The table lists the minimum optical phonon frequencies of 9 crystals of two elements, calculated with r2SCAN in VASP 6.6.1. The calculations do not provide the mean atomic mass. It is obtained from the formula of each crystal.

```
crystal    structure  mean atomic mass (u)  min. optical phonon at Γ (cm⁻¹)
Au2Pb    cubic Laves                200.38                              -25
CaBi3     Cu3Au type                166.75                               57
TiPt3     Cu3Au type                158.28                              101
YPd3      Cu3Au type                102.04                              122
NbRh3     Cu3Au type                100.41                              149
MgZr         WC type                 57.76                              111
Si3Ge5         P-43m                 55.93                               95
PdSi2       fluorite                 54.20                              248
BaH2        fluorite                 46.45                              537
```

BaH2 shows the highest minimum optical phonon frequency, 537 cm⁻¹. At the other end, Au2Pb has the lowest minimum optical phonon frequency, -25 cm⁻¹. In most cases, the crystals with the higher mean atomic mass have the lower minimum optical phonon frequency. YPd3 and Si3Ge5 run against this tendency. YPd3 has the higher mean atomic mass of the two (102.04 u against 55.93 u), yet its minimum optical phonon frequency is higher (122 cm⁻¹ against 95 cm⁻¹). The table reports imaginary phonon frequencies with a negative sign. Any such frequency implies that the structure is not stable in this form.